For 11 crystals of the Cu3Au type, the table gives the maximum atomic spin moment and elastic constant C12. These values come from calculations with PBE, carried out in VASP.

```json
[
  {"crystal": "MnCu3", "max. spin moment of an atom (μB)": 3.712, "C12 (GPa)": 107},
  {"crystal": "Co3Ag", "max. spin moment of an atom (μB)": 1.765, "C12 (GPa)": 132},
  {"crystal": "PrTl3", "max. spin moment of an atom (μB)": 2.171, "C12 (GPa)": 30},
  {"crystal": "GdTl3", "max. spin moment of an atom (μB)": 6.767, "C12 (GPa)": 36},
  {"crystal": "GaFe3", "max. spin moment of an atom (μB)": 2.377, "C12 (GPa)": 158},
  {"crystal": "FeIr3", "max. spin moment of an atom (μB)": 2.797, "C12 (GPa)": 204},
  {"crystal": "FePt3", "max. spin moment of an atom (μB)": 3.215, "C12 (GPa)": 184},
  {"crystal": "Fe3Pt", "max. spin moment of an atom (μB)": 2.720, "C12 (GPa)": 168},
  {"crystal": "Fe3Pd", "max. spin moment of an atom (μB)": 2.741, "C12 (GPa)": 161},
  {"crystal": "Co3Rh", "max. spin moment of an atom (μB)": 1.764, "C12 (GPa)": 164},
  {"crystal": "Co3Mo", "max. spin moment of an atom (μB)": 0.311, "C12 (GPa)": 186}
]
```

In this set, the maximum atomic spin moment does not follow the elastic constant C12 in any recognisable way. Compare FePt3 with Co3Mo. The elastic constant C12 is almost equal (184 GPa against 186 GPa), while the maximum atomic spin moment is 3.215 μB for the one and 0.311 μB for the other. Among the crystals, 5 contain iron. Their mean elastic constant C12 is 175 GPa, whereas that of the others is 109 GPa.